Calculations with PW91 in VASP 6.6.1 supply the band gaps of the 7 crystals of space group R3m that contain oxygen shown below. Structural relaxation preceded these calculations and was carried out with PBE. Unlike the other columns, the mean atomic mass requires no calculation, being fixed by the formula. Measured band gaps are usually larger than those obtained with PW91.

| crystal | band gap (eV) | mean atomic mass (u) |
|---|---|---|
| ScAlCdO4 | 2.11 | 35 |
| SrZrO3 | 3.46 | 45 |
| CaSnO2 | 1.84 | 48 |
| ZnCdO2 | 0.00 | 52 |
| SrSnO2 | 1.93 | 60 |
| Na2Nb2Te3O3 | 0.00 | 66 |
| BaSnO2 | 1.79 | 72 |

Taken as a whole, the table shows a lower mean atomic mass for crystals whose band gap is larger. The tendency does not hold for BaSnO2 and ZnCdO2. With a band gap of 1.79 eV, BaSnO2 lies above ZnCdO2 at 0.00 eV, yet the mean atomic mass of BaSnO2 is higher, with 72 u against 52 u. Replacing one element by the next heavier member of its group does not alter the band gap in a consistent direction, as CaSnO2 1.84 eV, SrSnO2 1.93 eV, BaSnO2 1.79 eV shows.